## Results for crystals of three elements: maximum atomic spin moments

We calculated maximum atomic spin moments for 21 crystals of three elements with PBEsol in GPAW 26.7.0, and the results are collected in the table below. All structures used here come from an earlier relaxation with rev-vdW-DF2. Unlike the other columns, mean atomic mass follows from the chemical formula alone.

| crystal | structure | max. spin moment of an atom (μB) | mean atomic mass (u) |
|---|---|---|---|
| MnGeCl6 | R3 | 4.3 | 42.5 |
| ScFeCl6 | R3 | 3.8 | 39.2 |
| BiFeO3 | P4mm | 3.6 | 62.6 |
| MnBiO3 | R3m | 3.6 | 62.4 |
| FeClO | P2/c | 3.6 | 35.8 |
| MnFeBr6 | R3 | 3.6 | 73.8 |
| MnBiO3 | cubic perovskite | 3.3 | 62.4 |
| MnPb2N2 | I4/mmm | 3.1 | 99.5 |
| CrSBr | Pmmn | 2.7 | 54.7 |
| Li2Co3F8 | R-3m | 2.6 | 26.4 |
| Na2Co3F8 | R-3m | 2.6 | 28.8 |
| Co3Ag2F8 | R-3m | 2.6 | 41.9 |
| NbCrTe4 | P2/m | 2.5 | 109.2 |
| Co3BrCl5 | Cm | 2.4 | 48.2 |
| CoNiBr4 | C2/m | 2.4 | 72.9 |
| VClO | P2/c | 1.4 | 34.1 |
| VMoSe4 | P-6m2 | 0.8 | 77.1 |
| ReSnSe4 | P2/m | 0.6 | 103.5 |
| PtReTe4 | P2/m | 0.5 | 148.6 |
| NiHgO4 | Amm2 | 0.1 | 53.9 |
| CdNiO4 | Amm2 | 0.1 | 39.2 |

Knowing the maximum atomic spin moment of a crystal here tells you little about its mean atomic mass. For maximum atomic spin moment, the mean is 0.9 μB across the 3 crystals that contain nickel and 2.6 μB across the others.